Minimum direct gaps for a set of crystals that contain potassium

The 8 crystals that contain potassium in the table are listed with their minimum direct gaps. These were obtained from calculations with WC in Elk. The structures used here are those relaxed with PBEsol. Mean atomic masses are obtained from the formulas, independently of any calculation.

<table>
<tr><th>crystal</th><th>structure</th><th>minimum direct gap (eV)</th><th>mean atomic mass (u)</th></tr>
<tr><td>KScO2</td><td>R-3m</td><td>4.10</td><td>29.01</td></tr>
<tr><td>KZnAs</td><td>P-6m2</td><td>0.38</td><td>59.80</td></tr>
<tr><td>KCdF3</td><td>cubic perovskite</td><td>4.74</td><td>41.70</td></tr>
<tr><td>KCaF3</td><td>cubic perovskite</td><td>6.52</td><td>27.23</td></tr>
<tr><td>K2AgI3</td><td>P-3m1</td><td>2.41</td><td>94.46</td></tr>
<tr><td>K2AgBr3</td><td>P-3m1</td><td>2.39</td><td>70.96</td></tr>
<tr><td>KLaTe2</td><td>R-3m</td><td>2.04</td><td>108.30</td></tr>
<tr><td>K2AgCl3</td><td>P-3m1</td><td>2.72</td><td>48.74</td></tr>
</table>

Highest value of minimum direct gap: KCaF3, 6.52 eV. Lowest value: KZnAs, 0.38 eV. In most cases, a crystal whose mean atomic mass is higher has a smaller minimum direct gap. An exception: K2AgI3, with a higher mean atomic mass than KZnAs (94.46 u against 59.80 u), has a minimum direct gap of 2.41 eV, which is larger than the 0.38 eV of KZnAs. The minimum direct gap neither rises nor falls steadily along K2AgCl3 2.72 eV, K2AgBr3 2.39 eV, K2AgI3 2.41 eV, where only one element changes down a group.